Each row of the table below is one of 11 crystals of space group P6/mmm that contain boron. The columns give the Poisson's ratio, volume per atom, elastic constant C44 and Young's modulus, which we calculated with PBEsol in VASP 6.6.1.

<table>
<tr><th>crystal</th><th>Poisson's ratio</th><th>volume per atom (Å³)</th><th>C44 (GPa)</th><th>Young's modulus (GPa)</th></tr>
<tr><td>HfAl3B8</td><td>0.26</td><td>8.791</td><td>71.72</td><td>304.9</td></tr>
<tr><td>LuYCo6B4</td><td>0.26</td><td>10.401</td><td>146.56</td><td>337.4</td></tr>
<tr><td>LuCo3B2</td><td>0.25</td><td>10.286</td><td>151.65</td><td>345.9</td></tr>
<tr><td>Mg3TiB8</td><td>0.17</td><td>9.119</td><td>109.87</td><td>353.9</td></tr>
<tr><td>YB2</td><td>0.14</td><td>11.823</td><td>172.46</td><td>368.7</td></tr>
<tr><td>FeB2</td><td>0.30</td><td>7.056</td><td>145.64</td><td>374.1</td></tr>
<tr><td>Y3ZrB8</td><td>0.14</td><td>11.355</td><td>192.99</td><td>403.1</td></tr>
<tr><td>Hf3AlB8</td><td>0.17</td><td>9.431</td><td>211.40</td><td>497.3</td></tr>
<tr><td>HfNb3B8</td><td>0.19</td><td>9.241</td><td>249.34</td><td>543.5</td></tr>
<tr><td>ScHf3B8</td><td>0.12</td><td>9.740</td><td>266.40</td><td>568.7</td></tr>
<tr><td>Hf3TiB8</td><td>0.13</td><td>9.431</td><td>272.63</td><td>582.2</td></tr>
</table>

Next we compared the elastic constant C44 with the Young's modulus. Crystals with a higher elastic constant C44 mostly had a higher Young's modulus as well, though not in every case. The trend did not hold for every pair. LuYCo6B4 had the higher elastic constant C44 (146.56 GPa against 109.87 GPa), yet its Young's modulus (337.4 GPa) was lower than that of Mg3TiB8 (353.9 GPa). The 5 crystals that contain hafnium had a mean Young's modulus of 499.3 GPa. For the other crystals the mean was 363.9 GPa. The highest Young's modulus in the table belonged to Hf3TiB8, with 582.2 GPa, and the lowest to HfAl3B8, with 304.9 GPa.